Volume per atom, density and formation energy of crystals that contain tin

We calculated the volume per atom, density and formation energy of 12 crystals that contain tin with PET-OMAD-S, using UPET 0.3.1. The table collects the results. Mean atomic mass comes straight from the formula, not from the calculations.

\begin{tabular}{lrrrrr}
\hline
crystal & structure & mean atomic mass (u) & volume per atom (Å³) & density (g/cm³) & formation energy (eV/atom) \\
\hline
Ti4PdPt3Sn4 & P-43m & 113.16 & 19.4 & 9.7 & -0.80 \\
Sn4Pb4TeSe3S4 & I4/mmm & 112.27 & 26.7 & 7.0 & -0.45 \\
Rh2Sn & Pnma & 108.18 & 15.4 & 11.6 & -0.39 \\
Pt3Sn7 & Im-3m & 141.62 & 22.0 & 10.7 & -0.34 \\
Cd2SnTe3 & I4/mmm & 121.05 & 28.1 & 7.1 & -0.28 \\
Au2Sn & I4/mmm & 170.88 & 19.3 & 14.7 & -0.10 \\
SnSb & P4/mmm & 120.23 & 28.2 & 7.1 & -0.03 \\
MgInAgSn & F-43m & 91.43 & 21.9 & 6.9 & 0.00 \\
Cu5Sn & R32 & 72.74 & 13.0 & 9.3 & 0.01 \\
SiSn7 & I-42m & 107.38 & 25.5 & 7.0 & 0.06 \\
Ge5Sn3 & Cm & 89.91 & 27.1 & 5.5 & 0.07 \\
Si3Sn & R3 & 50.74 & 23.1 & 3.7 & 0.09 \\
\hline
\end{tabular}

The formation energy ranges from -0.80 eV/atom for Ti4PdPt3Sn4 up to 0.09 eV/atom for Si3Sn. Crystals with a higher mean atomic mass mostly have a lower formation energy.

Compare Au2Sn and Ti4PdPt3Sn4. The mean atomic mass of Au2Sn is higher, 170.88 u against 113.16 u, but its formation energy is higher: -0.10 eV/atom against -0.80 eV/atom. Same mean atomic mass within a small margin, 108.18 u for Rh2Sn and 107.38 u for SiSn7, but a clear gap in formation energy: -0.39 eV/atom and 0.06 eV/atom.